# Crystals of space group Pmm2 that contain nitrogen: minimum optical phonon frequency, lattice parameter a and maximum zone-centre phonon frequency without LO shift

Here we look at 7 crystals of space group Pmm2 that contain nitrogen. For each one, the minimum optical phonon frequency, lattice parameter a and maximum zone-centre phonon frequency without LO shift were calculated with SevenNet-0+D3(BJ), using SevenNet.

```
crystal,min. optical phonon at Γ (cm⁻¹),a (Å),"max. phonon at Γ, no LO shift (cm⁻¹)"
Ti2IBrN2,39.8,3.422,499.0
ZrTiN2Cl2,-100.8,3.415,590.3
HfTiN2Cl2,49.1,3.389,605.4
Ti2BrN2F,60.9,3.189,551.1
TiSnN2Cl2,-159.6,3.403,704.6
BC2N,613.7,2.528,1116.8
Ti2BrN2Cl,59.5,3.308,535.2
```

The lattice parameter a ranges from 2.528 Å for BC2N up to 3.422 Å for Ti2IBrN2. Broadly speaking, where the minimum optical phonon frequency is higher, the lattice parameter a is smaller.

Not every pair follows this. The lattice parameter a of Ti2IBrN2 (3.422 Å) is larger than that of TiSnN2Cl2 (3.403 Å), even though Ti2IBrN2 has a higher minimum optical phonon frequency, 39.8 cm⁻¹ against -159.6 cm⁻¹. The 4 crystals that contain chlorine have a mean lattice parameter a of 3.379 Å, while the rest have a mean of 3.046 Å. If you spot a negative frequency among the phonons below, do not treat it as an ordinary number. It marks an imaginary frequency, which shows that this arrangement of atoms is not stable.